**Crystals that contain magnesium compared by band gap and mean nearest-neighbour distance**

The table lists 17 crystals that contain magnesium with their band gap and mean nearest-neighbour distance. All values come from mBEEF calculations run in VASP 6.6.1.

| crystal | structure | band gap (eV) | mean nearest-neighbour distance (Å) |
|---|---|---|---|
| MgO | rock salt | 5.86 | 2.10 |
| MgSiSbAs | I2_12_12_1 | 1.28 | 2.50 |
| Mg4TeSe3 | Pm-3m | 1.90 | 2.79 |
| MgTe | P4_2/mnm | 3.40 | 2.78 |
| MgZr2O5 | Cmcm | 4.96 | 2.02 |
| Mg2Sc6C | Fm-3m | 0.00 | 2.49 |
| Mg3FeO4 | Pm-3m | 0.00 | 2.11 |
| MgZnSe2 | P-4m2 | 2.66 | 2.51 |
| MgSe | zinc blende | 3.79 | 2.57 |
| Mg2Cd3S5 | I-4m2 | 2.65 | 2.49 |
| MgFeO2 | P4/mmm | 0.00 | 2.11 |
| MgV2O6 | C2/m | 2.81 | 1.74 |
| Mg2Sc6O | Fm-3m | 0.00 | 2.46 |
| MgSiAsP | I2_12_12_1 | 1.86 | 2.35 |
| MgTi2O5 | Cmcm | 3.33 | 1.88 |
| MgTe | R3m | 3.43 | 2.80 |
| Mg7Pd3 | Im-3m | 0.00 | 2.70 |

Put the band gap next to the mean nearest-neighbour distance. No clear pattern shows up in this set.